Density of states near the Fermi level and work function computed for films with (311) faces

We calculated the density of states near the Fermi level and work function of 6 films with (311) faces with r2SCAN, using GPAW. The results are listed below.

| crystal | crystal structure | film | DOS within 0.2 eV of the Fermi level (states/eV per atom) | work function (eV) |
|---|---|---|---|---|
| Al2Pd(311) | antifluorite | 5.3 Å | 0.63 | 4.476 |
| Cu3Pt(311) | Cu3Au type | 6.6 Å | 0.36 | 4.800 |
| Ni3Ge(311) | Cu3Au type | 5.3 Å | 0.97 | 4.620 |
| Ta(311) | bcc | 5.4 Å | 1.34 | 3.779 |
| InPt3(311) | Cu3Au type | 3.6 Å | 0.66 | 4.808 |
| Mg(311) | fcc | 9.5 Å | 0.49 | 3.720 |

Sorting the rows by density of states near the Fermi level leaves the work function without any recognisable pattern. Ta(311) has the highest density of states near the Fermi level in the table, 1.34 states/eV per atom, and Cu3Pt(311) has the lowest density of states near the Fermi level, 0.36 states/eV per atom.